Below you find the density, mean nearest-neighbour distance and formation energy for 12 crystals that contain hafnium. The numbers are calculated values. We used PBE in VASP.

| crystal | density (g/cm³) | mean nearest-neighbour distance (Å) | formation energy (eV/atom) |
|---|---|---|---|
| Hf3NbO8 (P-4m2) | 9.4 | 2.0574 | -3.2122 |
| Mg2HfSn2O8 (C2/m) | 5.9 | 2.0471 | -2.3069 |
| HfSiGePbO8 (P2) | 7.7 | 1.9024 | -2.0171 |
| Hf5SnN8 (F-43m) | 10.0 | 2.1258 | -1.3550 |
| ZrHf2C3 (Cmmm) | 10.5 | 2.3287 | -0.9827 |
| Hf4CN (P-42_1m) | 12.9 | 2.2494 | -0.9711 |
| Hf2Ta3NbC6 (Cm) | 12.7 | 2.2400 | -0.7741 |
| HfTi4Nb5Si6 (Amm2) | 6.5 | 2.6020 | -0.7127 |
| HfTaC (P3m1) | 13.7 | 2.2292 | -0.6330 |
| Zr2HfNbSi4 (Pmmm) | 6.7 | 2.6848 | -0.4775 |
| HfNiIr2Si4 (Pm) | 10.3 | 2.3887 | -0.4383 |
| HfSi2GeSe8 (P3m1) | 2.6 | 2.3004 | -0.0871 |

The formation energy spans a range from -3.2122 eV/atom for Hf3NbO8 to -0.0871 eV/atom for HfSi2GeSe8. Compare the mean nearest-neighbour distance with the formation energy. On the whole, a larger mean nearest-neighbour distance comes with a higher formation energy. The tendency does not always hold. For ZrHf2C3 the mean nearest-neighbour distance is 2.3287 Å, for HfTaC it is 2.2292 Å. The formation energy of ZrHf2C3 is -0.9827 eV/atom, which is lower than the -0.6330 eV/atom of HfTaC. Among the crystals that contain oxygen, 3 in all, the mean formation energy is -2.5121 eV/atom. Among the others it is -0.7146 eV/atom.